# Table of calculated shear modulus and lattice parameter a for crystals of space group Pmm2 that contain nitrogen

The following table contains 6 crystals of space group Pmm2 that contain nitrogen. For each, the shear modulus and lattice parameter a were computed with MACE-MPA-0 in MACE 0.3.16.

```
crystal    shear modulus (GPa)  a (Å)
NbVN2                    127.0  2.862
VMoN2                    146.8  2.774
ZrHfTi2N4                152.6  3.054
NbMoN2                   154.4  2.868
TaMoN2                   158.0  2.884
CrMoN2                   164.0  2.758
```

The lattice parameter a ranges from 2.758 Å for CrMoN2 to 3.054 Å for ZrHfTi2N4. No clear relation between the shear modulus and the lattice parameter a can be seen in this table. The lattice parameter a increases monotonically in the series VMoN2 2.774 Å, NbMoN2 2.868 Å, TaMoN2 2.884 Å, where only one element varies, down a group of the periodic table.